For 13 crystals with the rock-salt structure I calculated the density and lattice parameter a with PBE, running the calculations in VASP. The results are in the table that follows. The mean atomic mass is given by the formula and does not depend on the calculations.

\begin{tabular}{lrrr}
\hline
crystal & density (g/cm³) & mean atomic mass (u) & a (Å) \\
\hline
AlCl & 1.84 & 31.2 & 6.09 \\
ScAl & 2.63 & 36.0 & 5.66 \\
SrB & 3.09 & 49.2 & 5.96 \\
CdH & 6.61 & 56.7 & 4.85 \\
RbCl & 2.67 & 60.5 & 6.70 \\
BeTe & 5.85 & 68.3 & 5.37 \\
BaH & 4.59 & 69.2 & 5.82 \\
AgS & 6.28 & 70.0 & 5.29 \\
RbSr & 1.80 & 86.5 & 8.63 \\
ErS & 7.65 & 99.7 & 5.57 \\
BiC & 10.79 & 110.5 & 5.14 \\
BaNd & 4.95 & 140.8 & 7.23 \\
ErOs & 13.78 & 178.7 & 5.57 \\
\hline
\end{tabular}

Of all the crystals here, RbSr has the largest lattice parameter a (8.63 Å), while CdH has the smallest (4.85 Å). A larger lattice parameter a usually goes with a lower density here. Compare BaNd with ScAl. Although BaNd has the larger lattice parameter a, 7.23 Å against 5.66 Å, its density of 4.95 g/cm³ is higher than that of ScAl, 2.63 g/cm³. The lattice parameter a of ScAl (5.66 Å) is close to that of ErS (5.57 Å). Their densities, however, differ clearly, at 2.63 g/cm³ and 7.65 g/cm³.